**Films with (100) faces that contain arsenic: computed electron affinity and mean nearest-neighbour distance**

We look at 10 films with (100) faces that contain arsenic in this table. The electron affinity and mean nearest-neighbour distance were calculated with PBE, using GPAW.

<table>
<tr><th>crystal</th><th>crystal structure</th><th>film</th><th>electron affinity (eV)</th><th>mean nearest-neighbour distance (Å)</th></tr>
<tr><td>AlIn2As3(100)</td><td>I-4m2</td><td>6.4 Å</td><td>4.6</td><td>2.578</td></tr>
<tr><td>Ga5Sb2As3(100)</td><td>C2</td><td>14.1 Å</td><td>3.7</td><td>2.557</td></tr>
<tr><td>Al5AsP4(100)</td><td>I-4</td><td>13.2 Å</td><td>4.6</td><td>2.369</td></tr>
<tr><td>Ga2InAs3(100)</td><td>I-4m2</td><td>10.4 Å</td><td>4.2</td><td>2.522</td></tr>
<tr><td>AlGa2As3(100)</td><td>Imm2</td><td>6.1 Å</td><td>4.8</td><td>2.479</td></tr>
<tr><td>Ga3Sb2As(100)</td><td>Imm2</td><td>8.6 Å</td><td>4.0</td><td>2.552</td></tr>
<tr><td>AlGa2Sb2As(100)</td><td>Imm2</td><td>6.4 Å</td><td>4.7</td><td>2.590</td></tr>
<tr><td>In3AsP2(100)</td><td>I-4m2</td><td>4.3 Å</td><td>3.6</td><td>2.532</td></tr>
<tr><td>ZnAs(100)</td><td>Pbca</td><td>8.6 Å</td><td>4.2</td><td>2.456</td></tr>
<tr><td>As2Te3(100)</td><td>C2/m</td><td>13.9 Å</td><td>4.3</td><td>2.739</td></tr>
</table>

The largest electron affinity belongs to AlGa2As3(100) (4.8 eV). The smallest electron affinity belongs to In3AsP2(100) (3.6 eV). Knowing the electron affinity of a crystal in this table does not tell you much about its mean nearest-neighbour distance.